## Crystals that contain sodium: mean nearest-neighbour distance and minimum direct gap

For 16 crystals that contain sodium I ran PBE calculations in VASP. The table gives the resulting mean nearest-neighbour distance and minimum direct gap.

\begin{tabular}{lrr}
\hline
crystal & mean nearest-neighbour distance (Å) & minimum direct gap (eV) \\
\hline
K3Na2Br5 (I4/mmm) & 3.161 & 4.0 \\
CsNaCl2 (Cmcm) & 2.953 & 4.7 \\
Na3SrYSe4 (P-43m) & 2.853 & 2.6 \\
K3NaLi4S4 (P-43m) & 2.843 & 2.7 \\
Na3HF2 (C2/m) & 2.351 & 4.3 \\
NaYO2 (I4\_1/amd) & 2.299 & 4.2 \\
NaBiO2 (P4mm) & 2.254 & 1.5 \\
NaLaHfSnO6 (F-43m) & 2.212 & 2.9 \\
NaLiNbPS6 (R3) & 2.207 & 1.1 \\
Cs2Na2Sb2O5 (Cm) & 2.195 & 2.9 \\
Cs2NaAlF6 (Fm-3m) & 2.176 & 6.7 \\
NaPb2BiO6 (P4mm) & 2.168 & 0.6 \\
NaNbO3 (Amm2) & 2.016 & 3.1 \\
NaC (I4\_1/acd) & 1.939 & 3.5 \\
Na2Si2O5 (P4/mmm) & 1.888 & 2.6 \\
NaHO (P2\_1/m) & 1.426 & 2.9 \\
\hline
\end{tabular}

The mean nearest-neighbour distance ranges from 1.426 Å for NaHO to 3.161 Å for K3Na2Br5. The minimum direct gap and the mean nearest-neighbour distance show no clear connection here. Calculations of this kind do not show whether all of these crystals can be made. Some exist only on paper.